The table below lists the band gaps of 6 crystals of space group P3m1, calculated with PBEsol in GPAW. With PBE, the crystal structures had been relaxed prior to the calculations reported here. From the formula alone follows the mean atomic mass, so this column is not a calculated result.

\begin{tabular}{lrr}
\hline
crystal & band gap (eV) & mean atomic mass (u) \\
\hline
AlGaIn2P4 & 0.62 & 56.3 \\
Al3SbAs2 & 0.53 & 58.8 \\
SiGe & 0.38 & 50.4 \\
InBP2 & 0.00 & 46.9 \\
TiSiSnC & 0.00 & 51.7 \\
CdPdPtSb & 0.00 & 133.9 \\
\hline
\end{tabular}

Sorting the entries by band gap gives no recognizable pattern in the mean atomic mass.